**Crystals of space group Amm2: band gap, formation energy and mean nearest-neighbour distance**

For 7 crystals of space group Amm2, band gap, formation energy and mean nearest-neighbour distance were calculated with WC, using SIESTA. The table gives the results.

| crystal | band gap (eV) | formation energy (eV/atom) | mean nearest-neighbour distance (Å) |
|---|---|---|---|
| In3Ag2Au | 0.000 | -0.02 | 2.918 |
| Hf2NiCu | 0.000 | -0.30 | 2.608 |
| Ta2Au2P3Cl3 | 0.000 | -0.48 | 2.479 |
| NiPd5Ge3 | 0.000 | -0.50 | 2.471 |
| Li2Ta2P3Cl3 | 0.000 | -0.76 | 2.523 |
| NbTlF8 | 1.488 | -2.58 | 2.006 |
| Ta3NbO10 | 2.632 | -2.82 | 1.869 |

Formation energy and mean nearest-neighbour distance tend to rise together. A higher formation energy usually comes with a larger mean nearest-neighbour distance. The tendency does not always hold. For Ta2Au2P3Cl3, the formation energy is higher than for Li2Ta2P3Cl3 (-0.48 eV/atom against -0.76 eV/atom), and still its mean nearest-neighbour distance is smaller (2.479 Å against 2.523 Å). Of all entries, In3Ag2Au shows the highest formation energy (-0.02 eV/atom) and Ta3NbO10 the lowest (-2.82 eV/atom). Band gaps from WC are usually smaller than measured ones.